**Crystals of two elements compared by density, mean nearest-neighbour distance and formation energy**

For 15 crystals of two elements, the density, mean nearest-neighbour distance and formation energy were computed with PET-OMAD-S, using UPET. The results are given in the table. The mean atomic mass in the table is not a result of the calculations. It follows directly from the formula.

\begin{tabular}{lrrrrr}
\hline
crystal & structure & mean atomic mass (u) & density (g/cm³) & mean nearest-neighbour distance (Å) & formation energy (eV/atom) \\
\hline
BaC2 & C2/c & 54 & 3.9 & 1.817 & 0.15 \\
CaB6 & Pm-3m & 15 & 2.5 & 1.860 & -0.40 \\
MgB & P6\_3/mmc & 18 & 2.3 & 2.041 & 0.23 \\
Si9C & Imm2 & 26 & 2.5 & 2.173 & 0.09 \\
NbC & rock salt & 52 & 7.9 & 2.226 & -0.63 \\
Si9Ge & I-4m2 & 33 & 2.7 & 2.357 & 0.00 \\
Ga2Se3 & Cc & 75 & 5.1 & 2.389 & -0.56 \\
Al4Pt & Ccce & 61 & 5.8 & 2.527 & -0.37 \\
LaSi2 & I4\_1/amd & 65 & 5.2 & 2.589 & -0.62 \\
GeSn & P3m1 & 96 & 5.5 & 2.624 & 0.07 \\
SrSi2 & R-3m & 48 & 3.3 & 2.695 & -0.37 \\
NbAg & P4/mmm & 100 & 9.9 & 2.740 & 0.23 \\
BiSe3 & R3m & 111 & 7.4 & 2.910 & 0.06 \\
ZrNb & R-3m & 92 & 7.7 & 2.987 & 0.23 \\
LaBi & rock salt & 174 & 8.1 & 3.296 & -0.85 \\
\hline
\end{tabular}

The mean nearest-neighbour distance is largest for LaBi (3.296 Å) and smallest for BaC2 (1.817 Å). The mean atomic mass and the mean nearest-neighbour distance tend to go together in this table: a higher mean atomic mass usually comes with a larger mean nearest-neighbour distance. The trend does not hold for Ga2Se3 and SrSi2. The mean atomic mass is 75 u for Ga2Se3 and 48 u for SrSi2, while the mean nearest-neighbour distance is 2.389 Å and 2.695 Å respectively, so the mean nearest-neighbour distance of Ga2Se3 is smaller. Likewise, BaC2 has a higher mean atomic mass than Si9C (54 u and 26 u), but its mean nearest-neighbour distance is smaller than that of Si9C: 1.817 Å for BaC2 compared with 2.173 Å for Si9C.